### Calculated work function, mean nearest-neighbour distance and density of states near the Fermi level of films that contain gallium

The following table gives calculated values for the work function, mean nearest-neighbour distance and density of states near the Fermi level of 6 films that contain gallium. The calculations were carried out in SIESTA 5.4.2 with vdW-DF-cx.

```
crystal         crystal structure                     film  work function (eV)  mean nearest-neighbour distance (Å)  DOS within 0.2 eV of the Fermi level (states/eV per atom)
Ga2SbP(100)                     –   11 Å, P at the surface                 4.5                                2.642                                                      0.453
GaBi(110)             zinc blende                    6.7 Å                 4.1                                2.779                                                      0.131
Ga2SbAs(100)                    –  11 Å, As at the surface                 4.6                                2.789                                                      0.427
GaInTe2(11-20)               R-3m                    8.5 Å                 4.6                                2.840                                                      0.412
GaSb(100)                       –  11 Å, Sb at the surface                 4.2                                2.871                                                      0.359
Ga2BiSb(100)                    –  11 Å, Bi at the surface                 3.8                                2.894                                                      0.334
```

Among these crystals, the density of states near the Fermi level is highest for Ga2SbP(100) and lowest for GaBi(110), with values of 0.453 states/eV per atom and 0.131 states/eV per atom respectively. There is a general tendency for the work function to be larger where the density of states near the Fermi level is higher. The tendency does not hold for every pair. Compare Ga2SbP(100) and GaInTe2(11-20): Ga2SbP(100) has the higher density of states near the Fermi level (0.453 states/eV per atom against 0.412 states/eV per atom), while its work function is smaller (4.5 eV against 4.6 eV).